Crystals of space group Cm that contain germanium: minimum optical phonon frequency, mean nearest-neighbour distance and maximum zone-centre phonon frequency without LO shift

The table below gives the minimum optical phonon frequency, mean nearest-neighbour distance and maximum zone-centre phonon frequency without LO shift of 16 crystals of space group Cm that contain germanium, calculated with PET-OMat-S in UPET.

```
crystal       min. optical phonon at Γ (cm⁻¹)  mean nearest-neighbour distance (Å)  max. phonon at Γ, no LO shift (cm⁻¹)
Ge6Te5Se                                 34.0                                 2.79                                   185
Ge4SnTe4S                                36.3                                 2.75                                   235
Ge2Sb2Te3Se2                            -93.2                                 2.75                                   166
NbW4Si7Ge3                               97.4                                 2.64                                   386
NbW3Si7Ge                                98.1                                 2.64                                   413
TiNbSiGe                                 77.8                                 2.61                                   396
VW4Si7Ge3                                96.1                                 2.60                                   398
SiGe3Sn2                                 60.8                                 2.53                                   357
Si6GeSn5                                 28.4                                 2.48                                   447
Si4Ge5Pb                                 38.9                                 2.45                                   445
Si4Ge7Sn                                 56.0                                 2.44                                   438
Si7Ge4Sn                                 61.4                                 2.42                                   454
Si5Ge3                                   78.1                                 2.39                                   479
ZrSi5Ge4C2                               44.4                                 2.14                                   653
Si4Ge2Sn3C5                             -85.9                                 2.05                                   913
Si8Ge3C5                                 82.0                                 2.00                                   781
```

Crystals with a larger mean nearest-neighbour distance tend to have a lower maximum zone-centre phonon frequency without LO shift. For NbW3Si7Ge and SiGe3Sn2, the relation is reversed. The mean nearest-neighbour distance of NbW3Si7Ge is larger (2.64 Å against 2.53 Å), but its maximum zone-centre phonon frequency without LO shift is higher (413 cm⁻¹ against 357 cm⁻¹). A further case is Si6GeSn5 compared with Si4Ge7Sn. Although Si6GeSn5 has the larger mean nearest-neighbour distance (2.48 Å versus 2.44 Å), its maximum zone-centre phonon frequency without LO shift is higher, at 447 cm⁻¹ versus 438 cm⁻¹. The mean nearest-neighbour distance is largest for Ge6Te5Se and smallest for Si8Ge3C5, with values of 2.79 Å and 2.00 Å.

In this table, a negative phonon frequency stands for an imaginary frequency. It means that the structure is not stable in this form.